The minimum optical phonon frequency, bulk modulus and elastic constant C11 shown for the following 13 crystals that contain zirconium were obtained by calculation, with SevenNet-0 as the method and SevenNet as the code.

```
crystal    structure  min. optical phonon at Γ (cm⁻¹)  bulk modulus (GPa)  C11 (GPa)
Zr3CrN4        Pm-3m                             -131               282.7      527.9
ZrTiCN        P4/mmm                              165               250.9      414.1
ZrCoBC        P4/nmm                               95               228.0      315.4
ZrTiNbO6        P3m1                               94               211.3      326.1
CaZrAl2O6     P4/mmm                             -232               200.0      359.2
Zr2CO           R-3m                              147               196.5      321.9
Zr2TaC      P6_3/mmc                               13               152.2      230.8
Ba2ZrTaO6      Fm-3m                               90               151.1      282.1
ScZrCo4        F-43m                              105               146.7      188.4
ZrNbO4         P-4m2                              101               137.9      261.2
Zr3HfS8         R-3m                               54               127.9      162.8
CaZrO2F2         R3m                              136               124.1      210.9
Zr3HfS8        P-4m2                               26               116.1      156.3
```

As a rule, the bulk modulus is higher where the elastic constant C11 is higher, though the trend is not strict. The trend does not hold for CaZrAl2O6 and ZrCoBC. Although CaZrAl2O6 has a higher elastic constant C11 (359.2 GPa versus 315.4 GPa), its bulk modulus is lower, at 200.0 GPa compared with 228.0 GPa. The highest bulk modulus in the table belongs to Zr3CrN4, at 282.7 GPa, and the lowest to Zr3HfS8 (P-4m2), at 116.1 GPa.

Imaginary phonon frequencies are given here as negative values. A structure with one or more of them is not stable in this form.